### Results for point defects in crystals that contain chlorine: substitution energy, gap between filled and empty levels and change in volume per atom

Below are the substitution energy, gap between filled and empty levels and change in volume per atom of 12 point defects in crystals that contain chlorine. They were calculated, not measured. The method was PBEsol, and the program was VASP 6.6.1.

```
crystal,crystal structure,defect,substitution energy (eV),gap between filled and empty levels (eV),change in volume (%)
CaCl2,Pnnm,"Te-doped, cell of 24 atoms",3.64,0.666,0.56
CsRbCl2,P4/mmm,"S-doped, cell of 32 atoms",3.38,0.323,0.29
Cs2YAgCl6,Fm-3m,"Se-doped, cell of 30 atoms",2.87,0.000,0.80
Cs2LiYCl6,Fm-3m,"Tl-doped, cell of 40 atoms",2.50,4.838,-0.89
KFeCl4,P2_1/c,"S-doped, cell of 24 atoms",2.19,0.378,-0.60
Rb2AgMoCl6,Fm-3m,"Se-doped, cell of 30 atoms",1.59,0.000,0.32
AlH6ClO4,C2/c,"I-doped, cell of 48 atoms",1.07,4.784,4.67
CsCl,CsCl type,"I-doped, cell of 32 atoms",0.86,4.794,2.63
K4Na4AsPCl2,Pm,"Se-doped, cell of 24 atoms",0.71,0.000,-0.80
LiInAsCl,R3m,"I-doped, cell of 28 atoms",0.70,0.853,1.91
RbNiCl3,P6_3/mmc,"Sb-doped, cell of 30 atoms",0.29,0.000,4.50
Sr2NCl,R-3m,"O-doped, +1% biaxial strain in the (0001) plane, cell of 28 atoms",-2.96,0.000,-1.00
```

In this table, the gap between filled and empty levels does not follow the substitution energy in any clear way. The defect energies assume neutral defects. Atoms added or removed are exchanged with the pure elements.